Minimum direct gaps of crystals of four elements

The table below lists the minimum direct gaps of 10 crystals of four elements, as calculated with sX-LDA in VASP 6.6.1. Before the calculations, the structures were relaxed with HSE06. The mean atomic mass is not a result of the calculations but follows directly from the chemical formula.

| crystal | structure | mean atomic mass (u) | minimum direct gap (eV) |
|---|---|---|---|
| Sc2In2P3F3 | C2 | 46.95 | 0.988 |
| Cu2HgGeS4 | I-42m | 66.07 | 1.277 |
| Ga2CuPS2 | I-4m2 | 49.68 | 1.525 |
| Cs2NiBrCl5 | I4mm | 64.63 | 1.587 |
| ZnAl4As4Se | R3m | 55.20 | 2.111 |
| ScInAu2S4 | P222_1 | 85.24 | 2.125 |
| ScInCu2S4 | P222_1 | 51.89 | 2.191 |
| ScInAg2S4 | P222_1 | 62.97 | 2.309 |
| Li2ScInS4 | P222_1 | 37.74 | 3.349 |
| La2CdSiO6 | R-3 | 51.43 | 5.706 |

The mean atomic mass and the minimum direct gap show no evident connection across these crystals. Of all the entries, La2CdSiO6 shows the largest minimum direct gap (5.706 eV) and Sc2In2P3F3 the smallest (0.988 eV).